### Calculated mean nearest-neighbour distance and surface energy of films that contain cadmium

This table gives mean nearest-neighbour distance and surface energy for 8 films that contain cadmium. Calculations done in MACE at the MACE-MPA-0 level.

```
crystal	crystal structure	film	mean nearest-neighbour distance (Å)	surface energy (J/m²)
KCdSb(100)	P4/nmm	14.4 Å	3.1560	0.37
Zn2CdS3(100)	I-4m2	5.9 Å	2.3647	0.43
CdPtPb(110)	half-Heusler	6.9 Å	2.8185	0.53
Mg4CdS5(11-20)	R3m	6.1 Å	2.4120	0.55
BaCdPF(100)	P4/nmm	8.7 Å	2.5879	0.60
Zn3CdO4(11-20)	P3m1	6.7 Å	1.9673	0.72
AlInCdO4(11-20)	R3m	5.0 Å	1.9608	0.91
CdO(110)	rock salt	5.1 Å	2.3416	1.16
```

Crystals with a larger mean nearest-neighbour distance mostly have a lower surface energy. Not without exceptions. Compare BaCdPF(100) and Zn2CdS3(100). BaCdPF(100) has the larger mean nearest-neighbour distance, 2.5879 Å against 2.3647 Å. But its surface energy is higher, 0.60 J/m² against 0.43 J/m².